### Table of change in volume per atom and density of states near the Fermi level for point defects in crystals that contain niobium

This data set lists the change in volume per atom and density of states near the Fermi level of 9 point defects in crystals that contain niobium, all calculated with PBE in the unnamed plane-wave code.

| crystal | crystal structure | defect | change in volume (%) | DOS within 0.4 eV of the Fermi level (states/eV per atom) |
|---|---|---|---|---|
| Nb2AsP | Imm2 | C-doped, cell of 36 atoms | -1.9 | 0.321 |
| ZrHfNbN3 | Imm2 | 11.1% Ta | 0.0 | 0.345 |
| Hf5NbCN5 | P3m1 | Zr-doped, cell of 36 atoms | 0.2 | 0.301 |
| Ti6NbN7 | R-3m | 4.76% C | 0.3 | 0.427 |
| Nb4PC2S | P-6m2 | O-doped, +2.4% biaxial strain in the (0001) plane, cell of 32 atoms | 0.4 | 0.438 |
| Nb5C2N3 | Cm | Hf-doped, cell of 30 atoms | 0.8 | 0.485 |
| TiNb3N4 | Imm2 | Hf-doped, cell of 32 atoms | 1.3 | 0.383 |
| NbCrN | P4/nmm | Ti-doped, cell of 24 atoms | 1.3 | 0.423 |
| NbReSi | P-62m | Sb-doped, cell of 27 atoms | 3.5 | 0.515 |

As a rule, though not without exceptions, the crystals whose density of states near the Fermi level is higher are also those whose change in volume per atom is larger. Set against Hf-doped TiNb3N4, O-doped Nb4PC2S breaks the pattern: with 0.438 states/eV per atom its density of states near the Fermi level is higher than the 0.383 states/eV per atom of Hf-doped TiNb3N4, but with 0.4 % its change in volume per atom is smaller than the 1.3 % of Hf-doped TiNb3N4. The change in volume per atom is largest for Sb-doped NbReSi, with 3.5 %, and smallest for C-doped Nb2AsP, with -1.9 %.